Computed values of mean nearest-neighbour distance and formation energy, crystals that contain cobalt

This table holds the calculated mean nearest-neighbour distance and formation energy of 12 crystals that contain cobalt. The calculations were done in VASP at the PBEsol level. Unlike the other columns, the mean atomic mass is simply worked out from the formula.

| crystal | mean atomic mass (u) | mean nearest-neighbour distance (Å) | formation energy (eV/atom) |
|---|---|---|---|
| Co2AgMo (P4/mmm) | 80.4 | 2.569 | 0.4147 |
| Co2ReGe (Heusler) | 94.2 | 2.511 | 0.2349 |
| CoIr (P3m1) | 125.6 | 2.495 | 0.0827 |
| Fe9CoPd2 (P4/mmm) | 64.5 | 2.474 | 0.0611 |
| Fe6CoNi2Pd (P4mm) | 61.8 | 2.461 | 0.0291 |
| NbCo2Cu (P4/mmm) | 68.6 | 2.522 | -0.1187 |
| GaFe3Co4 (P4/mmm) | 59.1 | 2.425 | -0.1280 |
| CoWSi (half-Heusler) | 90.3 | 2.383 | -0.1398 |
| AlFeCo2 (Cmmm) | 50.2 | 2.423 | -0.3298 |
| Hf2Co4SiGe (P4/mmm) | 86.7 | 2.489 | -0.4122 |
| Co3Ni2Si10 (I4/mmm) | 38.3 | 2.295 | -0.5666 |
| Al4CoNi3 (Im-3m) | 42.9 | 2.473 | -0.6540 |

The largest mean nearest-neighbour distance in the table belongs to Co2AgMo, with 2.569 Å, and the smallest to Co3Ni2Si10, with 2.295 Å. On the whole, a larger mean nearest-neighbour distance tends to come with a higher formation energy. An exception: Al4CoNi3 has a mean nearest-neighbour distance of 2.473 Å and CoWSi one of 2.383 Å, so the mean nearest-neighbour distance of Al4CoNi3 is larger. Even so, the formation energy of Al4CoNi3 (-0.6540 eV/atom) is lower than that of CoWSi (-0.1398 eV/atom). The mean nearest-neighbour distance is almost equal for Fe9CoPd2 (2.474 Å) and Al4CoNi3 (2.473 Å). Their formation energy differs clearly, with 0.0611 eV/atom against -0.6540 eV/atom.